# Density and Young's modulus for a set of crystals that contain tantalum

This section reports the density and Young's modulus of 15 crystals that contain tantalum. The values were computed at the PBE+D3(BJ) level using the unnamed code.

```
crystal     structure  density (g/cm³)  Young's modulus (GPa)
Ta2WMoO11         R3m             5.74                   69.5
TaSe2       CdI2 type             8.94                   87.7
HfTaSe4          C2/m             8.34                   77.3
ScTaCl8            P2             3.17                   15.5
TaPBr8           P2/m             4.89                   24.0
TaNbBr5Cl3         P1             4.73                   21.2
HfTaSe4          P2/m             8.34                   77.9
TaSnS4           P2/m             5.54                   63.6
Ta3NbSeS7        P3m1             6.95                   91.6
Ta2Br5Cl3          Cm             5.27                   21.7
TaWS4            Pmma             7.53                   96.1
HfTaSi2O8        C2/m             6.06                   78.9
TaWS4           P-3m1             7.53                   94.1
TaSn2SeS5          Cm             5.30                   51.1
TaBiBr8          P2/m             5.34                   19.6
```

The Young's modulus ranges from 15.5 GPa for ScTaCl8 to 96.1 GPa for TaWS4 (Pmma). Where the Young's modulus is higher, the density is mostly higher too.

The tendency does not hold for Ta3NbSeS7 and HfTaSe4 (C2/m): Ta3NbSeS7 has the higher Young's modulus, 91.6 GPa against 77.3 GPa, but a lower density, 6.95 g/cm³ against 8.34 g/cm³. A mean Young's modulus of 21.6 GPa is found for the 4 crystals that contain bromine. The rest of the table gives a mean of 73.0 GPa. These calculations say nothing about whether every crystal listed can be made. Some of the crystals exist only on paper.